## Calculated Poisson's ratio, longitudinal speed of sound and mean nearest-neighbour distance for crystals of space group Pm-3m that contain arsenic

For 16 crystals of space group Pm-3m that contain arsenic, Poisson's ratio, longitudinal speed of sound and mean nearest-neighbour distance were calculated with PBEsol using VASP. The results are listed below.

```
crystal,Poisson's ratio,longitudinal speed of sound (km/s),mean nearest-neighbour distance (Å)
Al4As3P,0.3462,5.627,2.60
Mg3GaAs,0.3283,4.472,2.69
La4Sb3As,0.2669,4.034,3.19
La4SbAs3,0.2591,4.337,3.10
Sc4SbAs3,0.2554,5.412,2.76
La3ScAs4,0.2547,4.681,2.99
La4As3P,0.2547,4.658,3.04
Y4Bi3As,0.2527,3.879,3.06
LaSc3As4,0.2489,5.245,2.82
Ca3AsI3,0.2437,3.833,3.07
Y4BiAs3,0.2361,4.659,2.94
LaY3As4,0.2361,4.990,2.92
Ca3AsBr3,0.2349,4.429,2.93
Y4As3P,0.2261,5.429,2.86
Y4AsP3,0.2228,5.923,2.82
Ca3AsF3,0.2195,5.717,2.66
```

In most pairs of crystals, the one with the higher longitudinal speed of sound has the smaller mean nearest-neighbour distance. The tendency does not hold for LaY3As4 and Mg3GaAs. With longitudinal speed of sound values of 4.990 km/s and 4.472 km/s, the mean nearest-neighbour distance of LaY3As4 is larger: 2.92 Å against 2.69 Å. La4Sb3As and Ca3AsI3 also break the tendency. La4Sb3As has the higher longitudinal speed of sound of the two, 4.034 km/s against 3.833 km/s, but its mean nearest-neighbour distance of 3.19 Å is larger than the 3.07 Å of Ca3AsI3. At the top of the mean nearest-neighbour distance range is La4Sb3As with 3.19 Å. At the bottom is Al4As3P with 2.60 Å.